**Calculated mean nearest-neighbour distance and density of crystals that contain magnesium**

The chgnet package was used with CHGNet 0.3.0 to calculate the mean nearest-neighbour distance and density of 17 crystals that contain magnesium. The table gives the results. The column of mean atomic mass is not output of the calculations. It is taken from the formula.

\begin{tabular}{lrrrr}
\hline
crystal & structure & mean atomic mass (u) & mean nearest-neighbour distance (Å) & density (g/cm³) \\
\hline
MgTi2O5 & Cmcm & 25.0 & 1.9018 & 3.55 \\
MgGeO3 & R-3 & 29.0 & 1.9213 & 4.75 \\
MgZnAl4O8 & F-43m & 23.3 & 1.9389 & 3.96 \\
MgF2 & Pbcn & 20.8 & 1.9950 & 3.09 \\
MgZrO3 & Cm & 32.7 & 2.0457 & 4.33 \\
Mg3NiO4 & Pm-3m & 24.5 & 2.1194 & 4.27 \\
Mg5ZnO6 & C2/m & 23.6 & 2.1246 & 4.02 \\
Mg3ZnO4 & Pm-3m & 25.3 & 2.1382 & 4.29 \\
MgF2 & fluorite & 20.8 & 2.1656 & 3.31 \\
MgMnSO & Cm & 31.8 & 2.2693 & 3.69 \\
Mg2GaAgSe4 & Pmn2\_1 & 67.8 & 2.5092 & 4.26 \\
Mg2Zn5CdSe8 & R3m & 70.0 & 2.5118 & 4.61 \\
Mg6Te2SeS3 & P31m & 48.0 & 2.5315 & 2.94 \\
MgCd5SeS5 & P31m & 68.8 & 2.5420 & 4.34 \\
MgZnSe2 & P4/mmm & 61.9 & 2.7057 & 5.14 \\
MgInAg2 & Heusler & 88.7 & 2.9308 & 7.60 \\
Mg2Pb & antifluorite & 85.3 & 3.0069 & 5.07 \\
\hline
\end{tabular}

For MgInAg2, the density is 7.60 g/cm³. No other crystal here reaches that. At the other end stands Mg6Te2SeS3, with 2.94 g/cm³. Crystals with a higher mean atomic mass mostly have a higher density as well. Mg6Te2SeS3 and Mg3NiO4 break the tendency. With 48.0 u, the mean atomic mass of Mg6Te2SeS3 is higher than the 24.5 u of Mg3NiO4. Its density, 2.94 g/cm³, is lower than the 4.27 g/cm³ of Mg3NiO4. Compared with Mg3NiO4, Mg6Te2SeS3 has heavier atoms. It is nevertheless the less dense crystal. Its atoms are spread out more, at 27.073 Å³ per atom against 9.520 Å³. Density depends on mean atomic mass and volume per atom, and here the volume dominates. Not every crystal here is known to be makeable. Some exist only on paper. Calculations like these cannot settle that.